For 16 crystals that contain calcium, the following table gives the density, Young's modulus and bulk modulus. These values come from calculations with SevenNet-0, carried out in SevenNet.

| crystal | structure | density (g/cm³) | Young's modulus (GPa) | bulk modulus (GPa) |
|---|---|---|---|---|
| SrCa6Pb | P4/mmm | 2.84 | 16.6 | 17.69 |
| Ca3In2Sb4 | Pnnm | 4.93 | 23.6 | 30.97 |
| CaMg2CdTe4 | Cm | 3.94 | 24.3 | 35.12 |
| BaCaFeH6 | F-43m | 3.70 | 36.7 | 38.79 |
| CaMgGe | half-Heusler | 2.90 | 55.6 | 40.91 |
| CaCuSe2 | P4/mmm | 4.68 | 27.5 | 49.48 |
| CaCuS2 | P4/mmm | 3.46 | 43.4 | 55.05 |
| CaAuAs | P6_3/mmc | 7.48 | 35.3 | 57.04 |
| Ca2CrWO8 | I-4m2 | 4.07 | 56.8 | 61.01 |
| BaCaF4 | R-3m | 4.03 | 55.7 | 61.83 |
| Ca6SeSO4 | P-3m1 | 3.31 | 108.3 | 71.62 |
| Ba3Sr2CaO6 | P-62m | 5.25 | 80.1 | 71.95 |
| CaMgCdO3 | C2/m | 4.23 | 91.6 | 98.66 |
| CaMnIrP2 | I-4m2 | 7.53 | 129.2 | 123.22 |
| CaLa2Cu2O6 | I4/mmm | 6.25 | 114.3 | 126.98 |
| CaV2PbO6 | P4/mmm | 6.25 | 128.2 | 151.26 |

If we order the crystals by bulk modulus, we see that those with a higher bulk modulus mostly also have a higher Young's modulus, though not in every case. CaAuAs and CaMgGe run against this tendency. CaAuAs has the higher bulk modulus (57.04 GPa against 40.91 GPa), while its Young's modulus of 35.3 GPa is lower than the 55.6 GPa of CaMgGe. The two ends of the table in Young's modulus are CaMnIrP2, with 129.2 GPa, and SrCa6Pb, with 16.6 GPa, the former having the highest Young's modulus and the latter the lowest Young's modulus. Among the crystals in the table, 6 contain oxygen. Their mean Young's modulus is 96.5 GPa, whereas the mean for the others is 44.8 GPa.